## Crystals that contain fluorine: band gaps

The following table holds calculated values. It gives the band gaps for 6 crystals that contain fluorine. The calculations used G0W0@PBEsol in VASP. All structures had already been relaxed with LDA. This is a different method from the one used for the values. Unlike the other columns, the mean atomic mass does not come from the calculations. It is read off the formula.

| crystal | band gap (eV) | mean atomic mass (u) |
|---|---|---|
| PbClF (half-Heusler) | 5.2 | 87.2 |
| BaCdPF (P4/nmm) | 1.9 | 74.9 |
| BaClF (half-Heusler) | 8.5 | 63.9 |
| NaYF4 (R-3m) | 10.6 | 31.3 |
| CsKH2F4 (I422) | 10.3 | 31.3 |
| KHF2 (I4/mcm) | 11.6 | 19.5 |

As a rule, a larger band gap goes with a lower mean atomic mass in this table. PbClF and BaCdPF go against this tendency. The band gap of PbClF is larger, at 5.2 eV against 1.9 eV. Yet its mean atomic mass is higher, at 87.2 u against 74.9 u. No crystal in the table has a band gap above that of KHF2, which is 11.6 eV. None has a band gap below that of BaCdPF, which is 1.9 eV.